Calculated band gap and effective electron mass of crystals of four elements

For 8 crystals of four elements, the band gap and effective electron mass were calculated with r2SCAN+D3(BJ), using the unnamed code, and are collected in the table below. The geometry of each crystal was taken from a previous relaxation with r2SCAN. Unlike the other columns, the mean atomic mass comes from the formula alone and was not calculated.

```
crystal	structure	mean atomic mass (u)	band gap (eV)	electron mass (mₑ)
MgSc2GeO6	P2_1/c	28.3	5.018	1.770
LuY2ScO6	Cm	49.4	4.498	1.648
Mg2GeSnO6	R3	33.6	4.018	0.335
KScTi2O6	Amm2	27.6	2.873	2.957
Cs2Sn2Br5Cl	Pmc2_1	93.8	2.840	0.652
ZrHfGe2O8	C2/m	45.2	2.555	1.009
GaCuSiSe4	I-4	68.2	1.881	0.220
Zn2Cd3Se2S3	R3m	72.2	1.213	0.140
```

Crystals with a higher mean atomic mass tend to have a smaller effective electron mass, though not without exception. The trend does not hold for LuY2ScO6 and Mg2GeSnO6. Although LuY2ScO6 has the higher mean atomic mass, 49.4 u compared with 33.6 u, its effective electron mass of 1.648 mₑ is larger than that of Mg2GeSnO6, 0.335 mₑ.

Likewise, the tendency does not hold for Cs2Sn2Br5Cl and GaCuSiSe4. Cs2Sn2Br5Cl has the higher mean atomic mass of the two (93.8 u, while GaCuSiSe4 has 68.2 u), and yet its effective electron mass (0.652 mₑ) is larger than that of GaCuSiSe4 (0.220 mₑ). A mean effective electron mass of 2.125 mₑ is found for the 3 crystals that contain scandium, against 0.471 mₑ for the remaining ones.